Calculated density, volume per atom and minimum direct gap are given for 7 crystals that contain thallium. The calculations used rev-vdW-DF2 and were run in CP2K.

| crystal | density (g/cm³) | volume per atom (Å³) | minimum direct gap (eV) |
|---|---|---|---|
| Tl2SiF6 (Fm-3m) | 5.91 | 17.19 | 4.824 |
| YTlS2 (R-3m) | 5.72 | 25.93 | 2.492 |
| Tl2SnAs2S6 (P-3) | 5.01 | 26.18 | 0.967 |
| TlBiS2 (R-3m) | 7.16 | 27.69 | 0.295 |
| CsRbScTlCl6 (F-43m) | 3.40 | 33.22 | 3.297 |
| Ba2TlPCl2 (P-6m2) | 4.57 | 35.17 | 0.495 |
| Rb2LuTlCl6 (P4/mmm) | 3.57 | 35.46 | 1.549 |

At the upper end of the volume per atom range is Rb2LuTlCl6 with 35.46 Å³. At the lower end is Tl2SiF6 with 17.19 Å³. There is a tendency for the volume per atom to be smaller in crystals whose density is higher, with some exceptions.

The tendency does not hold for TlBiS2 compared with YTlS2. With a higher density (7.16 g/cm³, against 5.72 g/cm³ for YTlS2), TlBiS2 has a larger volume per atom, 27.69 Å³ against 25.93 Å³. Density is mean atomic mass over volume per atom. For TlBiS2 the volume per atom is larger than for YTlS2, but the mean atomic mass is higher, 119.37 u against 89.35 u, and this makes TlBiS2 the denser crystal. The 3 crystals that contain chlorine have a mean volume per atom of 34.62 Å³. For the others the mean is 24.25 Å³.